We compute the Young's modulus, density and Fermi velocity of 8 crystals of two elements with PBEsol, using the unnamed code, and collect the results in the table.

| crystal | Young's modulus (GPa) | density (g/cm³) | mean Fermi velocity (×10⁵ m/s) |
|---|---|---|---|
| NaIn (Fd-3m) | 33.77 | 4.683 | 7.455 |
| ZrAg (P4/mmm) | 99.30 | 8.734 | 5.314 |
| AlCu2 (I4/mmm) | 120.08 | 6.973 | 10.311 |
| ZnPd (P4/mmm) | 155.34 | 10.410 | 10.886 |
| AlW2 (Fmmm) | 281.58 | 14.236 | 5.603 |
| NbGe2 (I4/mmm) | 294.27 | 8.255 | 6.898 |
| PdRu (P4/mmm) | 330.96 | 12.390 | 4.110 |
| ReW3 (P2/m) | 401.43 | 19.866 | 6.149 |

A higher density tends to go with a higher Young's modulus in this set. ZnPd and NbGe2 run against this tendency: ZnPd has the higher density of the two (10.410 g/cm³ against 8.255 g/cm³), yet its Young's modulus, 155.34 GPa, is lower than that of NbGe2, 294.27 GPa. The Young's modulus ranges from 33.77 GPa for NaIn to 401.43 GPa for ReW3.